## Band gaps of crystals that contain selenium

For 8 crystals that contain selenium, the band gaps were calculated at the PBE0 level using VASP. The results are collected in the following table. All structures had been relaxed with PBE before these calculations were made. The mean atomic mass follows from the formula alone and is not computed.

```
crystal    structure  mean atomic mass (u)  band gap (eV)
HgCdSe2        P-4m2                 117.7           1.20
Zn4TeSe2S       P3m1                  72.4           2.04
Hg5Te3Se2      I-4m2                 154.4           0.44
ZnCd2Se2S      I-4m2                  80.0           2.43
AlBiSe3          R3c                  94.6           2.18
MnSe        wurtzite                  67.0           2.38
Na3SbSe4       I-43m                  63.3           2.61
ZnSe        wurtzite                  72.2           2.97
```

Crystals with a higher mean atomic mass tend to have a smaller band gap. An exception: ZnCd2Se2S has a higher mean atomic mass than Zn4TeSe2S (80.0 u and 72.4 u), but the band gap of ZnCd2Se2S, 2.43 eV, is larger than that of Zn4TeSe2S, 2.04 eV. Reading down the band gap column, the largest value is that of ZnSe, 2.97 eV, and the smallest value is that of Hg5Te3Se2, 0.44 eV. For the 3 entries that contain zinc, the band gap averages 2.48 eV. For all other entries it averages 1.76 eV.